# Crystals that contain caesium compared by minimum direct gap, bulk modulus and volume per atom

The table below lists 8 crystals that contain caesium with their minimum direct gap, bulk modulus and volume per atom, all calculated with r2SCAN in GPAW.

```
crystal            structure  minimum direct gap (eV)  bulk modulus (GPa)  volume per atom (Å³)
Cs2NaYCl6              Fm-3m                     5.64                  22                  30.9
Cs2BrCl              Heusler                     5.56                  17                  38.1
Cs2IBr               Heusler                     4.85                  13                  45.1
CsBr                P6_3/mmc                     4.67                   9                  60.9
CsPbI3                  Cmcm                     2.78                  15                  47.0
CsPbCl3     cubic perovskite                     2.40                  25                  36.5
Cs2AgAsBr6             Fm-3m                     2.11                  27                  33.1
CsNa2Sb              Heusler                     1.39                  19                  32.9
```

For the bulk modulus, the range runs from 9 GPa for CsBr up to 27 GPa for Cs2AgAsBr6. Crystals with a higher bulk modulus tend to have a smaller volume per atom, though not in every case. For CsPbCl3 against CsNa2Sb it works the other way: the higher bulk modulus belongs to CsPbCl3 (25 GPa against 19 GPa), but the volume per atom of CsPbCl3 is larger (36.5 Å³ against 32.9 Å³).